**Computed values for films with (100) faces: electron affinity and band gap**

We look at 9 films with (100) faces in this table. The columns hold the electron affinity and band gap. Every value was calculated with GPAW 26.7.0 using LDA. The structures used here were not relaxed with the same method. They had been relaxed with PBEsol first.

```
crystal        crystal structure             film  electron affinity (eV)  band gap (eV)
SiO2(100)                 rutile            8.4 Å                     4.2          4.591
ZrO2(100)               P4_2/nmc            3.6 Å                     3.0          3.486
SnSiO4(100)              P-42_1m            4.5 Å                     5.6          2.530
Ga2O3(100)                  C2/m           11.9 Å                     5.2          2.159
LiGaO2(100)               Pna2_1           10.8 Å                     4.1          1.916
Si3GeSn2(100)               Imm2  4.1 Å, H-capped                     3.7          1.315
Ga3AsP2(100)              Cmc2_1           17.5 Å                     4.1          1.160
AgBiTeO(100)              P4/nmm            8.1 Å                     4.0          0.245
Ga2InP3(100)               I-4m2            5.9 Å                     5.2          0.219
```

In this table, knowing the electron affinity of a crystal tells you little about its band gap. The two are not clearly linked. For SnSiO4(100) the electron affinity is 5.6 eV. No crystal in the table goes above that. For ZrO2(100) it is 3.0 eV, and none goes below.